The table below lists the ionisation energy and minimum direct gap of 15 films with (001) faces, all calculated with PBE in VASP 6.6.1. The geometries were taken from an earlier relaxation with PBEsol.

```
crystal        crystal structure             film  ionisation energy (eV)  minimum direct gap (eV)
LiMgN(001)                  Pnma           10.0 Å                     2.9                    0.536
Sc2AlN3(001)                Immm           18.3 Å                     3.3                    0.694
SnTe(001)              rock salt           12.6 Å                     3.9                    0.381
SiGe(001)                   C2/c  8.3 Å, H-capped                     5.0                    1.438
SnF2(001)               P4_12_12           10.3 Å                     5.4                    2.910
Na3SbSe4(001)              I-43m           11.1 Å                     5.7                    1.282
SnSO(001)                  P2_13            5.7 Å                     6.0                    0.584
LiAlO2(001)             P4_12_12            6.3 Å                     6.3                    3.890
TiO2(001)                   Pnma            4.5 Å                     6.4                    2.185
ZrHfO4(001)               P2_1/c           10.7 Å                     6.5                    3.596
Al4GeO8(001)                C2/m            7.6 Å                     6.6                    1.853
LaNbO4(001)               I4_1/a            5.7 Å                     6.8                    4.218
LuVO4(001)                I4_1/a            8.2 Å                     7.4                    2.546
ZrSiO4(001)               I4_1/a            7.8 Å                     7.4                    4.290
CdSnO3(001)                 C2/m            7.0 Å                     7.7                    1.455
```

- Looking at the minimum direct gap, the values span from 0.381 eV for SnTe(001) to 4.290 eV for ZrSiO4(001).
- Crystals with a higher ionisation energy mostly have a larger minimum direct gap as well, although the trend is not strict.
- CdSnO3(001) and LiAlO2(001) break the pattern: CdSnO3(001) has the higher ionisation energy of the two (7.7 eV versus 6.3 eV), and still its minimum direct gap (1.455 eV) is smaller than that of LiAlO2(001) (3.890 eV).
- The same happens with SnSO(001) and SiGe(001): although the ionisation energy of SnSO(001) is higher (6.0 eV compared with 5.0 eV), the minimum direct gap of SnSO(001) is smaller, at 0.584 eV against 1.438 eV for SiGe(001).
- For the 9 crystals that contain oxygen, the minimum direct gap averages 2.735 eV, whereas the other crystals come to 1.207 eV on average.
- A similar ionisation energy does not guarantee a similar minimum direct gap, as ZrHfO4(001) and Al4GeO8(001) show. Their ionisation energy values are 6.5 eV and 6.6 eV, but their minimum direct gap values are 3.596 eV and 1.853 eV.